The numbers in this table are calculated, not measured: band gap, electron affinity and ionisation energy for 7 films with (001) faces that contain silicon, from LDA runs in CP2K 2026.2.

```
crystal           crystal structure                    film  band gap (eV)  electron affinity (eV)  ionisation energy (eV)
Zr3Si3Se4O8(001)                  –  8 Å, Se at the surface           0.33                     4.5                    4.86
SiGe(001)                      Pmma        22.0 Å, H-capped           0.64                     3.6                    4.29
Zr3Si3S4O8(001)                   –   8 Å, S at the surface           1.25                     4.8                    6.10
Si(001)                     diamond         8.2 Å, H-capped           1.42                     3.8                    5.19
MgSiO3(001)                    Pnma                   4.7 Å           3.41                     3.0                    6.36
ZrSiO4(001)                       –   8 Å, O at the surface           4.01                     3.7                    7.72
SiGeO4(001)                  P2_1/c                   4.7 Å           4.57                     3.8                    8.42
```

The band gap runs from 0.33 eV for Zr3Si3Se4O8(001) up to 4.57 eV for SiGeO4(001). There is a general tendency for a higher ionisation energy to come with a larger band gap. Zr3Si3Se4O8(001) and SiGe(001) don't fit this. The ionisation energy of Zr3Si3Se4O8(001) is higher (4.86 eV vs. 4.29 eV), but its band gap of 0.33 eV is smaller than the 0.64 eV of SiGe(001).